Calculations with vdW-DF-C09 in SIESTA provided the minimum optical phonon frequency, maximum zone-centre phonon frequency without LO shift and lattice parameter c of 9 crystals with the wurtzite structure, which are presented in the following table.

| crystal | min. optical phonon at Γ (cm⁻¹) | max. phonon at Γ, no LO shift (cm⁻¹) | c (Å) |
|---|---|---|---|
| AlN | 231.69 | 708.20 | 5.013 |
| GaN | 140.60 | 665.34 | 5.225 |
| AlP | 94.92 | 435.45 | 6.392 |
| InN | 76.12 | 543.18 | 5.778 |
| CuO | 66.30 | 517.03 | 5.390 |
| SiGe | 63.12 | 407.87 | 6.499 |
| ZnO | 52.20 | 559.01 | 5.208 |
| AlSb | 50.66 | 323.73 | 7.192 |
| CdSe | 23.90 | 196.41 | 6.995 |

Among the crystals in the table, AlSb has the largest lattice parameter c, at 7.192 Å, and AlN has the smallest lattice parameter c, at 5.013 Å. The data suggest an inverse tendency: where the lattice parameter c is larger, the maximum zone-centre phonon frequency without LO shift is usually lower. One departure from the trend concerns GaN and ZnO. With 5.225 Å against 5.208 Å, GaN has the larger lattice parameter c, but its maximum zone-centre phonon frequency without LO shift (665.34 cm⁻¹) is higher than that of ZnO (559.01 cm⁻¹). A steady rise in lattice parameter c is seen when one element is exchanged for the one below it in its group: AlN 5.013 Å, GaN 5.225 Å, InN 5.778 Å.